We calculated the effective electron mass, minimum optical phonon frequency, lattice thermal conductivity at 300 K and maximum zone-centre phonon frequency without LO shift of 6 crystals that contain aluminium with PBEsol, using VASP 6.6.1, and list them in the following table.

| crystal | structure | electron mass (mₑ) | min. optical phonon at Γ (cm⁻¹) | lattice thermal conductivity at 300 K (W/(m K)) | max. phonon at Γ, no LO shift (cm⁻¹) |
|---|---|---|---|---|---|
| AlIn2N3 | P-3m1 | 0.14 | 114 | 7 | 604.5 |
| Al4Sb3P | P-43m | 0.20 | 65 | 27 | 362.6 |
| Ga3AlN4 | P3m1 | 0.20 | 107 | 152 | 757.0 |
| ScAl2GaN4 | P2/m | 0.30 | 152 | 13 | 714.8 |
| CdAl2O4 | spinel | 0.30 | 137 | 12 | 763.5 |
| ScAl2GaN4 | P-42m | 0.31 | 207 | 63 | 699.1 |

Crystals with a larger effective electron mass tend to have a higher minimum optical phonon frequency as well. Exceptions exist. One is Al4Sb3P, whose effective electron mass of 0.20 mₑ is larger than the 0.14 mₑ of AlIn2N3, while its minimum optical phonon frequency of 65 cm⁻¹ is lower than the 114 cm⁻¹ of AlIn2N3.